Mean nearest-neighbour distance and surface energy for a set of films with (001) faces

This table gives calculated values of mean nearest-neighbour distance and surface energy for 9 films with (001) faces. The calculations were done with PET-OMAD-S in UPET 0.3.1.

```
crystal           crystal structure    film  mean nearest-neighbour distance (Å)  surface energy (J/m²)
W2Mo(001)                      Fmmm  20.2 Å                                 2.69                    3.5
InBi(001)                    P4/nmm  14.6 Å                                 3.07                    0.2
Ta2O5(001)                     C2/c   8.1 Å                                 1.85                    1.6
CsCl(001)                 rock salt  10.3 Å                                 3.41                    0.1
Au(001)                         fcc   4.1 Å                                 2.84                    1.2
ReSi(001)                     P2_13   9.5 Å                                 2.43                    2.6
In(001)                         fcc   9.2 Å                                 3.30                    0.4
Ta4InTe4Se4(001)              F-43m   5.5 Å                                 2.61                    0.4
Al2Ga(001)                     C2/m   4.7 Å                                 2.83                    0.7
```

There is a tendency here: the larger the mean nearest-neighbour distance, the lower the surface energy. It does not hold for every pair. Not every pair follows this. The surface energy of Au(001) (1.2 J/m²) is higher than that of Ta4InTe4Se4(001) (0.4 J/m²), even though Au(001) has a larger mean nearest-neighbour distance, 2.84 Å against 2.61 Å. W2Mo(001) and Ta2O5(001) form another exception: W2Mo(001) has the larger mean nearest-neighbour distance (2.69 Å against 1.85 Å), yet its surface energy of 3.5 J/m² is higher than that of Ta2O5(001), which is 1.6 J/m². The mean nearest-neighbour distance ranges from 1.85 Å for Ta2O5(001) up to 3.41 Å for CsCl(001).